Computed formation energy and Debye temperature: crystals of space group P-43m

Using UPET with PET-OMat-S, we computed formation energy and Debye temperature for 16 crystals of space group P-43m. The values follow.

| crystal | formation energy (eV/atom) | elastic Debye temperature (K) |
|---|---|---|
| GaAl3N4 | -1.212 | 820 |
| ZrHf3Pt4Ge4 | -0.982 | 269 |
| ZrTi3Co4Sb4 | -0.671 | 400 |
| Zr4Co4Bi3Sb | -0.499 | 338 |
| Mg4MoN4 | -0.279 | 660 |
| In4AsP3 | -0.228 | 275 |
| In4SbAs3 | -0.190 | 219 |
| Ga4Sb3As | -0.171 | 258 |
| Mg4MnN4 | -0.143 | 567 |
| AlGa3Sb4 | -0.141 | 261 |
| Co4Mo4SiGe3 | -0.088 | 375 |
| Si4Ge3Sn | 0.083 | 391 |
| Ta3SiC4 | 0.083 | 340 |
| Si4GeSn3 | 0.142 | 329 |
| Si5Sn3 | 0.148 | 344 |
| Si4Ge3C | 0.204 | 454 |

Sorting by the Debye temperature gives no clear trend in the formation energy. For the 3 entries that contain nitrogen, the mean Debye temperature comes to 682 K, compared with 327 K for the rest.